# Table of surface energy and band gap, films that contain strontium

Calculated values of surface energy and band gap follow for 11 films that contain strontium. Method: PBEsol. Program: VASP.

| crystal | crystal structure | film | surface energy (J/m²) | band gap (eV) |
|---|---|---|---|---|
| SrCaF4(11-20) | R-3m | 4.0 Å | 0.497 | 5.98 |
| SrHf2PbO6(100) | I-42m | 8.6 Å | 1.311 | 2.92 |
| Sr2TiO4(001) | I4/mmm | 6.3 Å | 0.731 | 1.90 |
| Sr3As4(010) | Fdd2 | 13.3 Å | 0.553 | 0.63 |
| BaSrNF(11-20) | R3m | 3.8 Å | 0.531 | 0.57 |
| SrCd2As2(10-11) | P-3m1 | 10.2 Å | 0.442 | 0.57 |
| SrCd2SbP(11-20) | P3m1 | 6.8 Å | 0.604 | 0.44 |
| Cs5Sr2Sb3(100) | I4/mmm | 5.9 Å | 0.219 | 0.40 |
| SrSi2(11-20) | CdI2 type | 9.9 Å | 0.728 | 0.00 |
| SrAs(10-10) | P-62m | 7.1 Å | 0.892 | 0.00 |
| SrAlSi(11-20) | P-6m2 | 10.6 Å | 1.035 | 0.00 |

There is no clear trend between the surface energy and the band gap here. The surface energy of SrHf2PbO6(100) is the highest in the set (1.311 J/m²). The surface energy of Cs5Sr2Sb3(100) is the lowest (0.219 J/m²).